### Point defects in crystals that contain carbon: gap between filled and empty levels, maximum shift of a host atom and outward shift of the neighbours

Below are the gap between filled and empty levels, maximum shift of a host atom and outward shift of the neighbours of 9 point defects in crystals that contain carbon. All values were calculated with r2SCAN using VASP 6.6.1.

| crystal | crystal structure | defect | gap between filled and empty levels (eV) | max. shift of a host atom (Å) | mean outward shift of neighbours (Å) |
|---|---|---|---|---|---|
| Si4SnC5 | I-4 | Sn-on-C antisite (next to 4 Si), cell of 40 atoms | 1.020 | 0.4 | 0.387 |
| GeC7 | P-43m | Ge-on-C antisite (next to 3 C and 1 Ge), cell of 64 atoms | 1.894 | 0.3 | 0.237 |
| Si5PbC6 | Pm | Si-on-C antisite (site 3 of 6), cell of 24 atoms | 0.358 | 0.3 | 0.212 |
| SiSnC2 | P-4m2 | Sn vacancy, cell of 31 atoms | 0.165 | 0.2 | 0.028 |
| SiC | P6_3mc | C vacancy (site 2 of 2), cell of 31 atoms | 0.000 | 0.1 | 0.007 |
| HfSiC2 | P3m1 | C vacancy (next to 1 Hf and 3 Si), cell of 31 atoms | 0.000 | 0.3 | −0.003 |
| Si5SnC6 | Cm | Si vacancy (site 1 of 5), cell of 35 atoms | 0.019 | 0.6 | −0.007 |
| SnC | P6_3mc | C vacancy (site 2 of 2), cell of 31 atoms | 0.000 | 0.1 | −0.046 |
| Si4Ge5Sn2C | Cm | Ge vacancy (site 2 of 5), cell of 23 atoms | 0.000 | 1.8 | −0.457 |

Where the gap between filled and empty levels is larger, the outward shift of the neighbours tends to be larger too. Not every pair follows this. For the Si vacancy in Si5SnC6, the gap between filled and empty levels is larger than for the C vacancy in SiC (0.019 eV against 0.000 eV), but the outward shift of the neighbours is smaller (−0.007 Å against 0.007 Å).